For 10 iron-doped crystals, the distance to the site's neighbours, maximum gap near the Fermi level and maximum atomic spin moment below were computed with r2SCAN+rVV10 using the unnamed plane-wave code.

```
crystal	crystal structure	defect	mean distance to neighbours (Å)	max. gap near the Fermi level (eV)	max. spin moment of an atom (μB)
CuInS2	I-42d	Fe-doped, cell of 32 atoms	2.30	0.3	3.603
Cu2ZnSnS4	I-42m	Fe-doped, cell of 32 atoms	2.30	0.3	3.275
InSe	P-6m2	Fe-doped, cell of 32 atoms	2.78	0.5	3.403
CdSiP2	I-42d	Fe-doped, cell of 40 atoms	2.39	0.8	3.270
MgVO3	Cmcm	Fe-doped, cell of 40 atoms	1.73	0.9	3.696
SiS2	Ibam	Fe-doped, cell of 48 atoms	2.20	1.2	3.164
In2O3	R-3c	Fe-doped, cell of 40 atoms	2.08	1.3	4.038
LiNbO3	R3c	Fe-doped, cell of 40 atoms	2.10	1.4	3.523
YScSi2O7	C2	Fe-doped, cell of 33 atoms	1.77	1.6	2.864
BN	P6_3/mmc	Fe-doped, cell of 48 atoms	1.84	1.6	3.521
```

The maximum gap near the Fermi level mostly falls as the distance to the site's neighbours rises: a larger distance to the site's neighbours tends to come with a smaller maximum gap near the Fermi level. Compare Fe-doped LiNbO3 and Fe-doped MgVO3: the distance to the site's neighbours is 2.10 Å against 1.73 Å, so larger for Fe-doped LiNbO3, but the maximum gap near the Fermi level of Fe-doped LiNbO3, 1.4 eV, is larger than the 0.9 eV of Fe-doped MgVO3. The 3 crystals that contain sulfur have a mean maximum gap near the Fermi level of 0.6 eV, the others one of 1.2 eV.